# Shear modulus, transverse speed of sound and volume per atom of crystals that contain palladium

The table lists the shear modulus, transverse speed of sound and volume per atom of 8 crystals that contain palladium, all calculated with MACE-MPA-0 in MACE.

```
crystal     structure  shear modulus (GPa)  transverse speed of sound (km/s)  volume per atom (Å³)
Pd6SiGeSn         P-6                   38                               2.0                  15.9
NiPdPt6Si8         Pm                   67                               2.5                  14.8
Fe2Pd3Pt2      I4/mmm                   56                               2.0                  14.6
CuPdSn         I4/mmm                   30                               1.8                  17.2
Pd6SiGe2        P-62m                   50                               2.3                  15.1
CuPdSn2         P-3m1                   22                               1.6                  20.1
Co5Pd2           C2/m                   79                               2.9                  12.4
Co2PdRuSi8     P4/mmm                   41                               2.8                  14.2
```

As the volume per atom grows, the transverse speed of sound tends to fall, though not in every case. Pd6SiGe2 and Fe2Pd3Pt2 go against this tendency. Pd6SiGe2 has the larger volume per atom (15.1 Å³ against 14.6 Å³), yet its transverse speed of sound, 2.3 km/s, is higher than that of Fe2Pd3Pt2, 2.0 km/s.